None of the values in this table are measured. The maximum atomic spin moment and density of states near the Fermi level of these 6 crystals with the cubic perovskite structure come from r2SCAN calculations carried out in VASP. Keep in mind that the structures were not relaxed with the same method: the relaxation was done with PBE. Do not confuse the mean atomic mass with the calculated values. It is taken from the formula.

| crystal | max. spin moment of an atom (μB) | mean atomic mass (u) | DOS within 0.2 eV of the Fermi level (states/eV per atom) |
|---|---|---|---|
| LaFeO3 | 3.61 | 49 | 0.31 |
| RuPbO3 | 1.58 | 71 | 0.27 |
| SrVO3 | 1.02 | 37 | 0.29 |
| NdFeO3 | 3.52 | 50 | 1.44 |
| LaMnO3 | 3.73 | 48 | 0.10 |
| SrRuO3 | 1.60 | 47 | 0.24 |

The maximum atomic spin moment runs from 1.02 μB for SrVO3 up to 3.73 μB for LaMnO3. Knowing the mean atomic mass of a crystal here tells you little about its maximum atomic spin moment.